Computed distance to the site's neighbours, substitution energy and change in volume per atom for point defects in crystals that contain sulfur

Using VASP at the r2SCAN level, I obtained the distance to the site's neighbours, substitution energy and change in volume per atom of 9 point defects in crystals that contain sulfur, as listed below.

| crystal | crystal structure | defect | mean distance to neighbours (Å) | substitution energy (eV) | change in volume (%) |
|---|---|---|---|---|---|
| ZnS | P6_3mc | Be-doped, cell of 36 atoms | 2.1557 | −0.31 | −1.5 |
| HgS | zinc blende | N-doped, cell of 32 atoms | 2.1948 | 3.61 | −2.8 |
| VCu3S4 | I-42m | Ti-doped, cell of 32 atoms | 2.2829 | −0.95 | 0.8 |
| Cu2HgSnS4 | I-42m | Cd-doped, cell of 32 atoms | 2.5493 | −1.15 | −0.2 |
| ZnCdSeS | P3m1 | Br-doped, cell of 36 atoms | 2.7767 | 0.88 | 1.4 |
| Ni3Pb2S2 | R-3m | In-doped, cell of 28 atoms | 2.8002 | −0.36 | −0.9 |
| YS | rock salt | Te-doped, cell of 32 atoms | 2.9616 | 2.16 | 2.5 |
| Hg2SeS | P3m1 | I-doped, cell of 36 atoms | 3.0885 | 0.10 | 2.3 |
| BaNa2S2 | P-3m1 | As-doped, cell of 30 atoms | 3.0995 | 3.38 | 1.6 |

Among these crystals, the distance to the site's neighbours of As-doped BaNa2S2 is largest, at 3.0995 Å, while that of Be-doped ZnS is smallest, at 2.1557 Å. In most cases, the crystal with the larger distance to the site's neighbours also has the larger change in volume per atom.

The tendency does not hold for In-doped Ni3Pb2S2 and Ti-doped VCu3S4: although the distance to the site's neighbours of In-doped Ni3Pb2S2 (2.8002 Å) is larger than that of Ti-doped VCu3S4 (2.2829 Å), the change in volume per atom of In-doped Ni3Pb2S2 (−0.9 %) is smaller than that of Ti-doped VCu3S4 (0.8 %). Nearly the same distance to the site's neighbours does not mean the same change in volume per atom here: Br-doped ZnCdSeS has 2.7767 Å and 1.4 %, In-doped Ni3Pb2S2 has 2.8002 Å and −0.9 %. The defect energies are for neutral defects, with atoms exchanged with the pure elements.